Listed below are the minimum direct gaps of 11 crystals that contain hafnium. The numbers come from calculations with RPBE as the method and GPAW as the code. The geometries come from a prior relaxation with r2SCAN, a method other than the one used for the properties. The column of mean atomic mass comes from the formula, not from the calculations.

```
crystal     structure  mean atomic mass (u)  minimum direct gap (eV)
BaSrHfSnO6      F-43m                 61.81                    4.215
KHf2BiO6         Amm2                 70.11                    4.041
Hf2TiSiO8       I-4m2                 46.74                    3.794
KLaHf2O6         Amm2                 63.10                    3.791
BaHf2SnO6        Pmm2                 70.90                    3.302
Sr2HfPbO6       Fm-3m                 65.69                    2.764
BaSrHfTiO6      F-43m                 54.73                    2.563
Ba2HfTiO6      P4/mmm                 59.70                    2.067
HfGe3O8          Cmmm                 43.70                    2.046
HfSe2          P2_1/c                112.14                    0.950
HfTiSe4        P2_1/m                 90.37                    0.375
```

Of all crystals in the table, BaSrHfSnO6 has the largest minimum direct gap, at 4.215 eV, and HfTiSe4 the smallest, at 0.375 eV. In these data the minimum direct gap does not follow the mean atomic mass in any evident way.